# Table of degree of spin polarisation near the Fermi level, density of states near the Fermi level and Fermi velocity for crystals of three elements

The degree of spin polarisation near the Fermi level, density of states near the Fermi level and Fermi velocity given here for 19 crystals of three elements are calculated values, obtained with r2SCAN in VASP. The geometries were taken from an earlier relaxation with PBEsol. The mean atomic mass is not a result of the calculations but follows from the chemical formula.

```
crystal,structure,mean atomic mass (u),degree of spin polarisation (%),DOS within 0.2 eV of the Fermi level (states/eV per atom),mean Fermi velocity (×10⁵ m/s)
ZrCrN2,P4/mmm,42.8,36.2,0.32,6.1
KTiSe2,R3m,61.2,97.8,0.32,2.1
CaFeO2,P4/mmm,32.0,66.4,0.32,3.9
AlCoAu,P3m1,94.3,4.7,0.37,5.3
NaNiO2,R-3m,28.4,100.0,0.46,1.5
Mn2AlCu,Pmmm,50.1,53.1,0.61,3.7
MnAlNi2,Heusler,49.8,47.3,0.64,4.6
Ni2ReSn,Heusler,105.6,8.5,0.65,3.5
Co2NiPt,Cmmm,92.9,61.7,0.75,4.1
Fe2TeSe,P-6m2,79.6,43.1,0.81,3.4
AlFe2Co,P4/mmm,49.4,64.1,0.81,2.9
ScVAs2,R-3m,61.4,84.8,0.82,2.1
CoCu2Ag,Pmm2,73.5,65.5,0.86,2.9
Fe2RuPb,Heusler,105.0,55.4,0.89,3.5
Fe2CoNi,P4/mmm,57.3,71.6,0.97,3.2
Co2NiIr,P4/mmm,92.2,48.4,0.98,3.3
FeCoCu,P3m1,59.4,73.0,1.00,2.7
CoNiRu2,P2/m,79.9,6.5,1.13,3.9
FeCoPd2,Heusler,81.9,89.5,1.63,2.1
```

As a rule, crystals whose degree of spin polarisation near the Fermi level is higher have a lower Fermi velocity. The tendency is not followed by CaFeO2 and Co2NiIr. Although the degree of spin polarisation near the Fermi level of CaFeO2 is higher (66.4 % against 48.4 %), its Fermi velocity is higher than that of Co2NiIr (3.9 ×10⁵ m/s against 3.3 ×10⁵ m/s). A further exception is formed by Co2NiPt and Fe2TeSe: Co2NiPt has the higher degree of spin polarisation near the Fermi level of the two (61.7 % against 43.1 %), yet its Fermi velocity is higher than that of Fe2TeSe (4.1 ×10⁵ m/s against 3.4 ×10⁵ m/s).